This entry collects ionisation energy, mean nearest-neighbour distance and band gap for 7 films that contain scandium. The values come from PBEsol calculations carried out in Quantum ESPRESSO.

```
crystal,crystal structure,film,ionisation energy (eV),mean nearest-neighbour distance (Å),band gap (eV)
La2ScAlO6(11-20),R-3,11.1 Å,6.0,2.00,3.782
YScO3(010),P2_1/m,5.6 Å,4.5,2.05,3.075
ScInN2(010),Pmmn,9.1 Å,4.2,2.23,1.412
Y2ScInN4(11-20),R3m,6.7 Å,3.6,2.16,1.121
Sc2GeTe3Se(100),Imm2,14.3 Å,4.7,2.70,0.329
YSc2N3(110),I4/mmm,4.6 Å,3.0,2.15,0.283
Sc2CO(11-20),P-6m2,7.5 Å,2.9,2.10,0.250
```

Where the ionisation energy is higher, the band gap is usually larger too, although the relation is not strict. Sc2GeTe3Se(100) and ScInN2(010) run against this trend. The ionisation energy of Sc2GeTe3Se(100) is higher (4.7 eV versus 4.2 eV), while its band gap is smaller (0.329 eV versus 1.412 eV).